The volume per atom, onset of strong absorption and band gap of crystals of two elements

For 15 crystals of two elements, the volume per atom, onset of strong absorption and band gap were calculated with r2SCAN+rVV10 using VASP 6.6.1, and the results are given in the following table.

| crystal | volume per atom (Å³) | onset of absorption above 10 per μm (eV) | band gap (eV) |
|---|---|---|---|
| SnS (Cmcm) | 23.9 | 1.45 | 0.3 |
| HfS2 (P6_3/mmc) | 22.2 | 1.71 | 0.4 |
| Te2C (Cmce) | 33.6 | 1.31 | 0.6 |
| CdS (rock salt) | 20.1 | 3.02 | 0.7 |
| WSe2 (P6_3/mmc) | 20.7 | 1.83 | 1.1 |
| ZrS2 (CdI2 type) | 22.8 | 2.01 | 1.2 |
| PbS (Cmcm) | 25.9 | 2.01 | 1.3 |
| AuCl3 (P2_1/c) | 25.5 | 1.87 | 1.4 |
| SnS2 (P6_3mc) | 23.0 | 2.71 | 1.6 |
| Mg2C3 (Pnnm) | 12.4 | 3.26 | 1.9 |
| Se2C (Cmce) | 28.3 | 2.51 | 2.0 |
| PbO (Pbcm) | 19.2 | 2.99 | 2.4 |
| Sn2O3 (R-3) | 16.8 | 3.19 | 2.6 |
| Ge2O3 (R-3) | 13.1 | 3.88 | 3.1 |
| CO2 (Cmce) | 13.1 | 8.32 | 7.2 |

The onset of strong absorption and the band gap generally rose together: a higher onset of strong absorption mostly went with a larger band gap. Compared with AuCl3, CdS had a higher onset of strong absorption, 3.02 eV against 1.87 eV, and yet a smaller band gap, 0.7 eV against 1.4 eV, contrary to the tendency.

A further exception was Mg2C3: its onset of strong absorption of 3.26 eV was higher than that of PbO (2.99 eV), yet its band gap (1.9 eV) was smaller than the 2.4 eV found for PbO. A mean onset of strong absorption of 4.59 eV was found for the 4 crystals that contain oxygen, against 2.15 eV for the rest.